### Table of net spin moment per atom and density of states near the Fermi level for crystals of four elements

The following table reports calculated net spin moment per atom and density of states near the Fermi level for 6 crystals of four elements. The calculations were made with vdW-DF, and SIESTA was used throughout. All structures used here were first relaxed with PBE. The column of mean atomic mass is derived from the chemical formulae rather than from the calculations.

| crystal | structure | mean atomic mass (u) | net moment per atom (μB) | DOS within 0.2 eV of the Fermi level (states/eV per atom) |
|---|---|---|---|---|
| ZrHf2Cr2N5 | I4/mmm | 62.2 | 0.6 | 0.353 |
| Zr2CrCN2 | P-3m1 | 45.7 | 0.4 | 0.269 |
| YScTi2O6 | P3m1 | 32.6 | 0.2 | 0.387 |
| Fe2CoNiB4 | Pm | 34.1 | 0.2 | 0.492 |
| HfCdCu2O4 | P-3m1 | 60.2 | 0.0 | 0.432 |
| HfZnCu2O4 | P-3m1 | 54.4 | 0.0 | 0.625 |

- Taking separately the 3 crystals that contain oxygen, one obtains a mean net spin moment per atom of 0.1 μB. The remaining crystals give 0.4 μB.
- As a rule, the density of states near the Fermi level and the net spin moment per atom move in opposite directions in this table, although individual crystals may depart from this.
- Compare ZrHf2Cr2N5 and Zr2CrCN2: the density of states near the Fermi level is higher for ZrHf2Cr2N5 (0.353 states/eV per atom against 0.269 states/eV per atom), whereas the net spin moment per atom of ZrHf2Cr2N5 is larger (0.6 μB against 0.4 μB). This does not follow the tendency.